Summary of formation energy, band gap and lattice parameter a in crystals of space group I-42m that contain sulfur

This table covers 7 crystals of space group I-42m that contain sulfur. Their formation energy, band gap and lattice parameter a were calculated in GPAW 26.7.0 at the LDA level.

```
crystal	formation energy (eV/atom)	band gap (eV)	a (Å)
Hf4Si3GeS4	-1.321	0.00	4.952
Hf4SiGe3S4	-1.282	0.00	5.010
Mg2GaAgS4	-1.052	2.04	5.621
ZnCu2GeS4	-0.574	0.45	5.205
CdCu2SnS4	-0.518	0.00	5.467
NaAg2BiS4	-0.296	0.00	6.119
CdAu2SnS4	-0.280	0.00	5.696
```

In this set, the lattice parameter a is largest for NaAg2BiS4 (6.119 Å) and smallest for Hf4Si3GeS4 (4.952 Å). Looking across the table, lattice parameter a and formation energy mostly move together, a larger lattice parameter a usually meaning a higher formation energy.

Despite a lattice parameter a of 5.621 Å, larger than the 5.205 Å of ZnCu2GeS4, Mg2GaAgS4 has a formation energy of -1.052 eV/atom, which is lower than the -0.574 eV/atom of ZnCu2GeS4. For the 3 crystals that contain germanium, the mean lattice parameter a is 5.056 Å, compared with 5.726 Å for all other entries. Some of these crystals exist only on paper, and calculations like these cannot tell which ones can be made.